# Work function and mean nearest-neighbour distance across films with (100) faces

Calculations with PBEsol in VASP gave the work function and mean nearest-neighbour distance listed here. The table holds 7 films with (100) faces.

| crystal | crystal structure | film | work function (eV) | mean nearest-neighbour distance (Å) |
|---|---|---|---|---|
| Ti5NbN6(100) | C2/m | 6.4 Å | 3.0 | 2.059 |
| CoNi2Si6(100) | I4/mmm | 5.7 Å | 5.0 | 2.299 |
| FeCoNi(100) | I4mm | 6.1 Å | 4.5 | 2.371 |
| Mn3FeAs2(100) | – | 7 Å, Fe at the surface | 4.3 | 2.409 |
| TaAs2(100) | C2/m | 12.2 Å | 4.8 | 2.605 |
| Ir3Ru2W5(100) | – | 11 Å, Ru at the surface | 4.9 | 2.651 |
| Al2Cd(100) | Immm | 7.2 Å | 4.0 | 2.769 |

Al2Cd(100) has the largest mean nearest-neighbour distance, at 2.769 Å. Ti5NbN6(100) has the smallest, at 2.059 Å. There is no clear link between mean nearest-neighbour distance and work function in these data.